This table covers 10 crystals of space group R3m. For each crystal it gives the elastic constant C13 and mean nearest-neighbour distance. The values come from calculations with PET-OMat-S in UPET.

```
crystal      C13 (GPa)  mean nearest-neighbour distance (Å)
In4CdP4Se         30.6                               2.5787
Mg3HgTe3Se        22.5                               2.7674
Mg2Pb3Se2S3       38.9                               2.8475
Ta3AlNi8         144.4                               2.5004
Ga5AsN4           76.9                               2.0185
Sc4GaN5           91.5                               2.0710
Hf2Ti2CN3        151.5                               2.1990
Cd5Hg2TeS6        32.9                               2.5926
V2GaC            103.2                               2.1925
HgPbTeSe          26.6                               2.8492
```

As a rule, a higher elastic constant C13 goes with a smaller mean nearest-neighbour distance in this table. Compare Ta3AlNi8 with Ga5AsN4. Ta3AlNi8 has an elastic constant C13 of 144.4 GPa, Ga5AsN4 one of 76.9 GPa. Still, Ta3AlNi8 has a larger mean nearest-neighbour distance, with 2.5004 Å against 2.0185 Å.